# Calculation results for crystals that contain aluminium, Debye temperature, maximum zone-centre phonon frequency without LO shift and volume per atom

This table holds calculated Debye temperature, maximum zone-centre phonon frequency without LO shift and volume per atom for 11 crystals that contain aluminium. The method was PET-OMat-S, run in UPET. Unlike the other columns, the mean atomic mass is fixed by the formula. It was not calculated.

| crystal | structure | elastic Debye temperature (K) | max. phonon at Γ, no LO shift (cm⁻¹) | mean atomic mass (u) | volume per atom (Å³) |
|---|---|---|---|---|---|
| Al6Pt6W | Cm | 287.98 | 408 | 117 | 16.339 |
| Al8Ni5Cu2Ru | Cmmm | 468.54 | 380 | 46 | 12.502 |
| CaAl2 | cubic Laves | 520.33 | 342 | 31 | 21.471 |
| V2AlFe3 | P4/mmm | 530.54 | 375 | 49 | 11.770 |
| Sc3Al2N5 | Immm | 913.13 | 693 | 26 | 10.349 |
| AlCuAg | half-Heusler | 124.56 | 225 | 66 | 17.274 |
| TiAlGa2P4 | Pm | 350.36 | 418 | 42 | 21.379 |
| AlInBiAs | Pmm2 | 202.18 | 293 | 106 | 31.279 |
| LaNdAl2Si2 | Imm2 | 386.14 | 422 | 66 | 22.350 |
| Al7Ag | Fm-3m | 316.21 | 308 | 37 | 16.624 |
| Ti2AlN3 | C2/m | 924.90 | 640 | 27 | 9.311 |

The mean atomic mass tends to fall as the Debye temperature rises. It is mostly lower where the Debye temperature is higher. Check V2AlFe3 and Al7Ag for yourself. V2AlFe3 has the higher Debye temperature (530.54 K, against 316.21 K for Al7Ag), yet its mean atomic mass (49 u) is higher than that of Al7Ag (37 u). The tendency fails for Al6Pt6W and AlCuAg too. With 287.98 K against 124.56 K, Al6Pt6W has the higher Debye temperature. Its mean atomic mass, 117 u, is higher than the 66 u found for AlCuAg. Ti2AlN3 has the highest Debye temperature in the table, at 924.90 K. AlCuAg has the lowest, at 124.56 K.